Here we list Debye temperature and lattice parameter a for 9 crystals with the fluorite structure. The calculations used MACE-MPA-0 and were run in MACE 0.3.16.

| crystal | elastic Debye temperature (K) | a (Å) |
|---|---|---|
| SrI2 | 98.59 | 8.05 |
| SrBr2 | 147.24 | 7.44 |
| SrCl2 | 229.81 | 7.03 |
| BaF2 | 266.73 | 6.30 |
| PbF2 | 229.79 | 6.01 |
| CdF2 | 274.80 | 5.49 |
| NiSi2 | 458.00 | 5.45 |
| NbO2 | 472.26 | 5.05 |
| AuO2 | 342.67 | 5.04 |

Among these crystals, the Debye temperature of NbO2 is highest, at 472.26 K. The Debye temperature of SrI2 is lowest, at 98.59 K. Sorting by lattice parameter a roughly reverses the order by Debye temperature. Crystals with a larger lattice parameter a mostly have a lower Debye temperature. One exception is SrCl2. It has a larger lattice parameter a than PbF2 (7.03 Å against 6.01 Å), but its Debye temperature is higher (229.81 K against 229.79 K). Series with one element going down a group: SrCl2 229.81 K, SrBr2 147.24 K, SrI2 98.59 K. Each step gives a lower value of Debye temperature.